### Table of band gap and effective electron mass for sheets that contain gallium

The table lists the band gap and effective electron mass of 8 sheets that contain gallium, calculated with LDA in GPAW. The structures had been relaxed with r2SCAN+D3(BJ) before these calculations.

| crystal | form | band gap (eV) | electron mass (mₑ) |
|---|---|---|---|
| GaInSe2 | single layer | 1.4 | 0.148 |
| Ga4Se3S | single layer | 2.0 | 0.183 |
| GaSe | 3 layers | 1.2 | 0.129 |
| GaInS2 | single layer | 1.8 | 0.206 |
| GaIn3Se4 | 2 layers | 0.9 | 0.147 |
| GaS | single layer | 2.4 | 0.547 |
| Ga2SeS | 3 layers | 1.3 | 0.167 |
| Ga4TeSeS2 | 2 layers | 0.9 | 0.174 |

In most cases, the larger the effective electron mass, the larger the band gap. Compared with GaInSe2, Ga4TeSeS2 has a larger effective electron mass (0.174 mₑ versus 0.148 mₑ) and yet a smaller band gap (0.9 eV versus 1.4 eV). The 5 crystals that contain sulfur have a mean band gap of 1.7 eV, the others one of 1.2 eV.